For 17 crystals that contain carbon, the density and mean nearest-neighbour distance were calculated with PBEsol, using the unnamed code. The table collects the results. Unlike the other columns, the mean atomic mass comes from the chemical formula, not from the calculations.

```
crystal     structure  mean atomic mass (u)  density (g/cm³)  mean nearest-neighbour distance (Å)
V3CN2            C2/m                    32              6.2                                2.018
Ta2CN           P-6m2                    97             14.7                                2.228
NbWCN            P3m1                    76             11.9                                2.185
TaSiC2          I-42d                    58              8.0                                1.944
Si2Ge2SnC       I-4m2                    55              4.9                                2.239
HfTaNbVC4         R3m                    69             10.7                                2.187
V3Ga2WC2         P3m1                    63              8.7                                2.183
Ge3Sn2C          Imm2                    78              5.9                                2.227
Ta3NbC2N2      I4/mmm                    86             13.3                                2.200
Zr2NbCN2           Pm                    53              7.0                                2.177
Ta2NbC3           R32                    82             12.0                                2.251
NbSiC2          P-4m2                    36              4.9                                1.960
TaNbVC3          C2/m                    60              9.7                                2.132
Hf2Ti4C5         R-3m                    55              7.5                                2.111
HfSi3Ge2C2       P3m1                    54              6.1                                2.104
EuC6         P6_3/mmc                    32              4.9                                1.624
BaGeCO           P3m1                    59              4.9                                2.127
```

Of all entries, Ta2NbC3 shows the largest mean nearest-neighbour distance and EuC6 the smallest mean nearest-neighbour distance. As a rule, though not without exceptions, a higher mean atomic mass goes with a larger mean nearest-neighbour distance in this table. Compare NbWCN with Si2Ge2SnC: a higher mean atomic mass for NbWCN (76 u against 55 u) comes with a smaller mean nearest-neighbour distance (2.185 Å against 2.239 Å).